Calculated values of ionisation energy, band gap and surface energy for films with (11-20) faces

The table lists 9 films with (11-20) faces together with their ionisation energy, band gap and surface energy, calculated with r2SCAN in VASP.

| crystal | crystal structure | film | ionisation energy (eV) | band gap (eV) | surface energy (J/m²) |
|---|---|---|---|---|---|
| LaAlO3(11-20) | R-3c | 5.4 Å | 5.9 | 4.166 | 1.36 |
| Y2ScAlO6(11-20) | P-6m2 | 7.1 Å | 5.3 | 3.690 | 1.18 |
| ZnSiO3(11-20) | R3m | 7.8 Å | 7.3 | 3.425 | -0.01 |
| GaAs(11-20) | wurtzite | 8.1 Å | 5.4 | 1.734 | 0.62 |
| Al2InAs3(11-20) | P3m1 | 8.2 Å | 5.5 | 1.529 | 0.70 |
| CdO(11-20) | wurtzite | 5.5 Å | 5.9 | 1.128 | 0.97 |
| Ba2TlPCl2(11-20) | P-6m2 | 4.4 Å | 3.0 | 0.704 | 0.36 |
| ScInCu2O4(11-20) | P-3m1 | 4.9 Å | 4.3 | 0.686 | 1.19 |
| Sc3AlN4(11-20) | R-3m | 7.8 Å | 3.4 | 0.568 | 2.92 |

No systematic dependence of the surface energy on the ionisation energy can be discerned among the crystals listed. With respect to the surface energy, the extremes are Sc3AlN4(11-20) at 2.92 J/m² and ZnSiO3(11-20) at -0.01 J/m². A mean surface energy of 1.76 J/m² is found for the 3 crystals that contain scandium, and one of 0.67 J/m² for the rest.